### Sheets that contain tin, with calculated ionisation energy and minimum direct gap

Calculations with LDA in GPAW gave the ionisation energy and minimum direct gap shown here. The table contains 11 sheets that contain tin.

<table>
<tr><th>crystal</th><th>form</th><th>ionisation energy (eV)</th><th>minimum direct gap (eV)</th></tr>
<tr><td>SnS2</td><td>turned 180°, S over S</td><td>6.86</td><td>1.63</td></tr>
<tr><td>ZrSn2S6</td><td>single layer</td><td>6.71</td><td>1.29</td></tr>
<tr><td>HfSnS4</td><td>single layer</td><td>6.63</td><td>0.90</td></tr>
<tr><td>Zr2PtSnS8</td><td>single layer</td><td>6.44</td><td>0.95</td></tr>
<tr><td>GeSnSe2S2</td><td>single layer</td><td>6.02</td><td>0.49</td></tr>
<tr><td>ZrSn2Se6</td><td>single layer</td><td>5.96</td><td>0.71</td></tr>
<tr><td>Sc2SnTe4</td><td>single layer</td><td>5.13</td><td>0.82</td></tr>
<tr><td>SnS</td><td>single layer</td><td>4.58</td><td>1.24</td></tr>
<tr><td>SnSe</td><td>single layer</td><td>4.23</td><td>0.54</td></tr>
<tr><td>Sn2TeSe</td><td>single layer</td><td>4.10</td><td>0.48</td></tr>
<tr><td>SnTe</td><td>single layer</td><td>4.07</td><td>0.47</td></tr>
</table>

- The highest ionisation energy in the table belongs to SnS2, at 6.86 eV. The lowest belongs to SnTe, at 4.07 eV.
- Crystals with a larger minimum direct gap mostly have a higher ionisation energy as well. This is a tendency, and exceptions occur.
- SnS and GeSnSe2S2 go against this tendency. SnS has the larger minimum direct gap of the two (1.24 eV against 0.49 eV). Yet its ionisation energy is lower (4.58 eV against 6.02 eV).
- The mean ionisation energy is 6.21 eV for the 6 crystals that contain sulfur. It is 4.70 eV for the remaining crystals.